Reading a table of films with (11-20) faces: minimum direct gap and ionisation energy

Consider the following 11 films with (11-20) faces. Their minimum direct gap and ionisation energy were calculated using VASP at the HSE06 level, and the results are given in the table. The crystal structures had been relaxed beforehand with r2SCAN.

| crystal | crystal structure | film | minimum direct gap (eV) | ionisation energy (eV) |
|---|---|---|---|---|
| ZnHg4Te5(11-20) | R3m | 4.5 Å | 2.102 | 5.56 |
| Al5SbAs3P(11-20) | R3m | 8.1 Å | 1.942 | 5.58 |
| NaYbS2(11-20) | R-3m | 7.7 Å | 3.589 | 5.74 |
| Sc3AlN4(11-20) | R-3m | 6.2 Å | 2.481 | 4.26 |
| Al2PN(11-20) | P3m1 | 10.5 Å | 1.821 | 5.44 |
| InBiTe2(11-20) | R-3m | 4.5 Å | 1.111 | 4.68 |
| Zn2TeSe(11-20) | R3m | 8.3 Å | 2.680 | 5.97 |
| GaAlAs2(11-20) | R3m | 10.0 Å | 1.916 | 5.56 |
| TiO2(11-20) | P6_222 | 12.4 Å | 4.776 | 8.35 |
| MgZnO2(11-20) | R3m | 6.5 Å | 3.740 | 6.67 |
| KSn2AsBr2(11-20) | P-6m2 | 8.3 Å | 1.101 | 4.42 |

The ionisation energy and the minimum direct gap broadly rise together: the crystals with a higher ionisation energy are, for the most part, those with a larger minimum direct gap. Compare Al2PN(11-20) with Sc3AlN4(11-20): Al2PN(11-20) has the higher ionisation energy, 5.44 eV as against 4.26 eV, and yet its minimum direct gap (1.821 eV) is smaller than that of Sc3AlN4(11-20) (2.481 eV). Looking down the ionisation energy column, the values run from 4.26 eV for Sc3AlN4(11-20) up to 8.35 eV for TiO2(11-20).